We calculated the minimum direct gap and effective electron mass of 13 crystals that contain barium. The method was LDA, and the program was VASP 6.6.1. The mean atomic mass in the table comes from the formula alone. No calculation was needed for it.

| crystal | structure | minimum direct gap (eV) | electron mass (mₑ) | mean atomic mass (u) |
|---|---|---|---|---|
| Ba2MgWO6 | Fm-3m | 2.9 | 0.995 | 58 |
| Ba3NbGa3Si2O14 | P321 | 3.7 | 0.922 | 43 |
| Ba2TaSbO6 | Fm-3m | 1.5 | 0.743 | 67 |
| Ba3CaO8 | R-3 | 2.5 | 0.673 | 48 |
| BaZr2PbO6 | Pmm2 | 3.6 | 0.661 | 62 |
| Ba3SrTa2O9 | P-3m1 | 3.5 | 0.659 | 67 |
| Ba6Na2BiAsO12 | R-3 | 2.1 | 0.623 | 61 |
| Ba4Zr3SnO12 | Im-3m | 3.8 | 0.620 | 57 |
| Ba3Sn2As4 | P2_1/c | 0.7 | 0.541 | 105 |
| BaO | NiAs type | 2.4 | 0.512 | 77 |
| BaHI | P4/nmm | 2.2 | 0.448 | 88 |
| Ba4Zr3PbO12 | Im-3m | 2.6 | 0.373 | 61 |
| Ba2Bi2Se5 | P-3m1 | 0.4 | 0.200 | 121 |

The minimum direct gap of Ba4Zr3SnO12 is the largest in this set, at 3.8 eV. At the other end, Ba2Bi2Se5 has a minimum direct gap of 0.4 eV. In this table, the mean atomic mass mostly falls as the minimum direct gap rises. A few crystals may depart from this. The trend does not hold for BaZr2PbO6 and Ba3CaO8. BaZr2PbO6 has a larger minimum direct gap than Ba3CaO8 (3.6 eV and 2.5 eV). Its mean atomic mass of 62 u is still higher than the 48 u of Ba3CaO8. Averaged over the 10 crystals that contain oxygen, the minimum direct gap is 2.9 eV. Averaged over the rest, it is 1.1 eV.